A table of elastic constant C11, mean nearest-neighbour distance, Young's modulus and density for crystals that contain calcium

We calculated the elastic constant C11, mean nearest-neighbour distance, Young's modulus and density of 15 crystals that contain calcium with rigid-ion Morse, using LAMMPS 22 Jul 2025, and collect the results here.

\begin{tabular}{lrrrrr}
\hline
crystal & structure & C11 (GPa) & mean nearest-neighbour distance (Å) & Young's modulus (GPa) & density (g/cm³) \\
\hline
CaZn2O3 & I-4m2 & 169.85 & 2.0262 & 27.76 & 4.459 \\
Sr2CaO3 & P-3m1 & 146.99 & 2.4906 & 121.90 & 4.617 \\
Ca2ZnO3 & P-3m1 & 178.74 & 2.2686 & 143.65 & 4.444 \\
SrCa3O4 & R-3m & 179.53 & 2.4175 & 148.46 & 3.925 \\
CaSnO3 & R-3 & 247.44 & 2.0836 & 167.09 & 5.135 \\
Ca4ZnO5 & I4/m & 245.67 & 2.2440 & 176.46 & 3.971 \\
Ca3MgO4 & P4/mmm & 210.68 & 2.2669 & 177.46 & 3.384 \\
Ba2CaSn3O9 & P4/mmm & 277.08 & 2.2026 & 226.33 & 6.598 \\
SrCaSn2O6 & P4/mmm & 299.61 & 2.1827 & 231.91 & 5.800 \\
SrCaSn2O6 & Fm-3m & 300.86 & 2.1885 & 234.31 & 5.797 \\
CaSnO3 & cubic perovskite & 315.32 & 2.1735 & 235.73 & 5.308 \\
SrCaTiSnO6 & P4mm & 283.41 & 2.1135 & 241.08 & 5.191 \\
SrCaTi2O6 & P4/mmm & 269.66 & 2.0948 & 250.17 & 4.521 \\
SrCaZr2O6 & P4/mmm & 414.93 & 2.2388 & 251.00 & 4.748 \\
CaZrAl2O6 & P4/mmm & 300.16 & 1.9711 & 276.26 & 4.756 \\
\hline
\end{tabular}

The elastic constant C11 is highest for SrCaZr2O6, with 414.93 GPa, and lowest for Sr2CaO3, with 146.99 GPa. The elastic constant C11 and the Young's modulus tend to move in the same direction here, so crystals with a higher elastic constant C11 generally have a higher Young's modulus. Compare SrCaSn2O6 (P4/mmm) and SrCaTi2O6. The elastic constant C11 is higher for SrCaSn2O6 (P4/mmm) (299.61 GPa against 269.66 GPa), but the Young's modulus of SrCaSn2O6 (P4/mmm) is lower (231.91 GPa against 250.17 GPa), contrary to the trend. Averaged over the 3 crystals that contain zinc, the elastic constant C11 is 198.09 GPa. For the rest of the table it is 270.47 GPa.